Below are the density and volume per atom of 8 crystals of space group P4/nmm, obtained from EAM calculations in LAMMPS 22 Jul 2025. The mean atomic mass is not a calculated result but follows directly from the chemical formula.

```
crystal  density (g/cm³)  volume per atom (Å³)  mean atomic mass (u)
AlCu               5.431                  13.8                    45
AlAg               6.707                  16.7                    67
TiAg               7.305                  17.7                    78
FeMo               9.174                  13.7                    76
TiTa              10.595                  17.9                   114
WMo               14.683                  15.8                   140
CoPt              16.323                  12.9                   127
TaW               18.064                  16.8                   182
```

No consistent trend links the volume per atom to the mean atomic mass here. No crystal in the table exceeds TiTa in volume per atom, at 17.9 Å³, and none falls below CoPt, at 12.9 Å³.